**Comparing crystals of space group I-4 by mean nearest-neighbour distance, bulk modulus and shear modulus**

The table below lists the mean nearest-neighbour distance, bulk modulus and shear modulus of 13 crystals of space group I-4, all calculated with PBEsol in VASP.

```
crystal     mean nearest-neighbour distance (Å)  bulk modulus (GPa)  shear modulus (GPa)
In2HgSe4                                   2.61               29.02                   15
Cd4TeSeS2                                  2.58               53.55                   16
LiIn2AgSe4                                 2.56               41.37                   14
MgCdGe2As4                                 2.49               58.99                   27
In2CdS4                                    2.48               30.10                   16
ZnGaInSe4                                  2.46               39.21                   22
ZnCdSi2As4                                 2.41               70.95                   38
GaAsS4                                     2.21               20.38                   14
ScSbO4                                     1.89                8.23                    5
Zr2SiGeO8                                  1.79              233.13                   96
SiGeSn2O8                                  1.79              198.72                   58
Zn2GaPN4                                   1.79              195.31                  105
BSbO4                                      1.55               34.94                   21
```

Next, compare shear modulus and bulk modulus. In this table, a higher shear modulus usually goes along with a higher bulk modulus. Looking closely, In2CdS4 and LiIn2AgSe4 do not fit the pattern. The shear modulus is 16 GPa for In2CdS4 and 14 GPa for LiIn2AgSe4, while the bulk modulus is 30.10 GPa for In2CdS4 and 41.37 GPa for LiIn2AgSe4, so the bulk modulus of In2CdS4 is lower. Another counterexample comes from ZnGaInSe4 and Cd4TeSeS2. If you look at the shear modulus, ZnGaInSe4 has the higher value (22 GPa against 16 GPa). Now look at the bulk modulus. Here ZnGaInSe4 has 39.21 GPa and Cd4TeSeS2 has 53.55 GPa, so the bulk modulus of ZnGaInSe4 is lower than that of Cd4TeSeS2. On average, the bulk modulus is 167.60 GPa for the 3 crystals that contain silicon and 51.11 GPa for the remaining ones.